# Table of minimum direct gaps for crystals that contain sulfur

The table below lists the minimum direct gaps of 19 crystals that contain sulfur, as calculated with PBEsol in FLEUR MaX-R8.1. The crystal structures used here had previously been relaxed with PBE. The mean atomic mass in the table is not a calculated result but follows from the chemical formula.

| crystal | minimum direct gap (eV) | mean atomic mass (u) |
|---|---|---|
| SnPbTeS (R3m) | 0.224 | 121.4 |
| Ge6Te3Se2S (C2/m) | 0.226 | 84.0 |
| Pb4SeS3 (Pm-3m) | 0.317 | 125.5 |
| In2S3 (R-3) | 0.377 | 65.2 |
| Pb5Te2S3 (I-4m2) | 0.557 | 138.7 |
| Mg3HgSeS3 (P3m1) | 0.713 | 56.1 |
| BeCd2HgS4 (Pm) | 0.881 | 70.3 |
| CdS (zinc blende) | 0.898 | 72.2 |
| MgPb2SeS2 (Imm2) | 1.049 | 97.0 |
| Zn2SeS (R3m) | 1.231 | 60.4 |
| CdPbS2 (P3m1) | 1.795 | 95.9 |
| NaLuSeS (I4_1md) | 1.862 | 77.2 |
| ZnS (P6_3mc) | 1.902 | 48.7 |
| Mg2Zn2SeS3 (Amm2) | 1.968 | 44.3 |
| Al3GaS6 (R3) | 2.030 | 34.3 |
| CaBe2CS (P3m1) | 2.101 | 20.4 |
| NaYS2 (R-3m) | 3.012 | 44.0 |
| La2SO2 (P-3m1) | 3.071 | 68.4 |
| Y2SO2 (P-3m1) | 3.194 | 48.4 |

Of the crystals listed, Y2SO2 has the largest minimum direct gap, 3.194 eV, and SnPbTeS has the smallest minimum direct gap, 0.224 eV. When the crystals are compared in pairs, the one with the higher mean atomic mass usually has the smaller minimum direct gap. Compare CdPbS2 and In2S3: the mean atomic mass is higher for CdPbS2 (95.9 u against 65.2 u), whereas the minimum direct gap of CdPbS2 is larger (1.795 eV against 0.377 eV). This does not follow the tendency. The 3 crystals that contain tellurium have a mean minimum direct gap of 0.336 eV, against 1.650 eV for the rest. ZnS and Y2SO2 have nearly the same mean atomic mass (48.7 u and 48.4 u) but clearly different minimum direct gaps (1.902 eV and 3.194 eV).